The table lists the calculated gap between filled and empty levels, change in volume per atom, distance to the site's neighbours and maximum atomic spin moment of 13 manganese-doped crystals. All values were obtained with r2SCAN+rVV10 in the unnamed code.

| crystal | crystal structure | defect | gap between filled and empty levels (eV) | change in volume (%) | mean distance to neighbours (Å) | max. spin moment of an atom (μB) |
|---|---|---|---|---|---|---|
| ZnS | P6_3mc | Mn-doped, cell of 36 atoms | 2.32 | 0.61 | 2.3848 | 4.30 |
| ZrO2 | P2_1/c | Mn-doped, cell of 24 atoms | 2.31 | -1.85 | 2.0931 | 2.64 |
| CrF2 | P2_1/c | Mn-doped, −1.2% biaxial strain in the (100) plane, cell of 36 atoms | 1.32 | -0.56 | 2.0485 | 4.17 |
| MgZnCd2S4 | P3m1 | Mn-doped, cell of 32 atoms | 1.87 | 0.62 | 2.4478 | 4.23 |
| RuP2 | Pnnm | Mn-doped, cell of 24 atoms | 0.22 | -0.99 | 2.3219 | 1.20 |
| HgSe | P3_221 | Mn-doped, cell of 24 atoms | 0.77 | -1.70 | 2.5283 | 4.44 |
| CdSe | wurtzite | Mn-doped, cell of 36 atoms | 1.00 | -0.73 | 2.5377 | 4.44 |
| CdTe | P3_121 | Mn-doped, cell of 24 atoms | 0.60 | -0.85 | 2.7642 | 4.53 |
| AlFeO3 | R32 | Mn-doped, cell of 40 atoms | 0.44 | -0.11 | 1.9903 | 3.78 |
| GaN | zinc blende | Mn-doped, cell of 32 atoms | 0.00 | 0.36 | 1.9753 | 3.46 |
| PbTiO3 | P4mm | Mn-doped, cell of 40 atoms | 1.51 | -2.05 | 1.8862 | 2.48 |
| CrCuS2 | R3m | Mn-doped, cell of 28 atoms | 0.00 | 0.54 | 2.5061 | 3.85 |
| BaSi2 | Pnma | Mn-doped, cell of 24 atoms | 0.13 | -0.34 | 2.5627 | 4.04 |

When the crystals are compared by gap between filled and empty levels, no consistent trend in the maximum atomic spin moment is observed. Although the gaps between filled and empty levels of Mn-doped ZnS and Mn-doped ZrO2 are almost equal, at 2.32 eV and 2.31 eV, their maximum atomic spin moments are clearly different, at 4.30 μB and 2.64 μB.